This memo covers 16 crystals that contain platinum. For each, bulk modulus, formation energy and density of states near the Fermi level were calculated with r2SCAN, using GPAW.

\begin{tabular}{lrrr}
\hline
crystal & bulk modulus (GPa) & formation energy (eV/atom) & DOS within 0.2 eV of the Fermi level (states/eV per atom) \\
\hline
LaPt2 (cubic Laves) & 152.8 & -1.15 & 0.4 \\
Al2Pt (antifluorite) & 140.2 & -0.95 & 0.4 \\
SrPt2 (cubic Laves) & 127.9 & -0.93 & 0.6 \\
AlPt (R-3m) & 188.5 & -0.82 & 0.3 \\
LiMgPtSn (F-43m) & 96.3 & -0.70 & 0.3 \\
NbPt (Pmma) & 243.0 & -0.67 & 0.8 \\
Ga2Pt (antifluorite) & 135.2 & -0.65 & 0.4 \\
Hf3Pt (Pm-3n) & 160.9 & -0.55 & 1.1 \\
Li2Pt (P6/mmm) & 69.3 & -0.55 & 0.2 \\
LiCdPtSn (F-43m) & 96.5 & -0.49 & 0.3 \\
MnPt3 (Cu3Au type) & 222.5 & -0.49 & 0.7 \\
PtSn2 (fluorite) & 104.5 & -0.43 & 0.3 \\
CoPt3 (Cu3Au type) & 246.1 & -0.14 & 0.7 \\
PtS (rock salt) & 162.2 & -0.07 & 0.5 \\
Pt2SeS (P4/mmm) & 150.4 & -0.04 & 0.5 \\
AuPt (R-3m) & 208.2 & 0.03 & 0.5 \\
\hline
\end{tabular}

The bulk modulus ranges from 69.3 GPa for Li2Pt to 246.1 GPa for CoPt3. The trend is positive. Crystals whose bulk modulus is higher usually show a higher density of states near the Fermi level. The trend fails for AlPt and SrPt2. Of the two, AlPt has the higher bulk modulus, at 188.5 GPa against 127.9 GPa. Yet its density of states near the Fermi level of 0.3 states/eV per atom is lower than the 0.6 states/eV per atom of SrPt2. The 3 crystals that contain lithium have a mean bulk modulus of 87.4 GPa. The others average 172.5 GPa.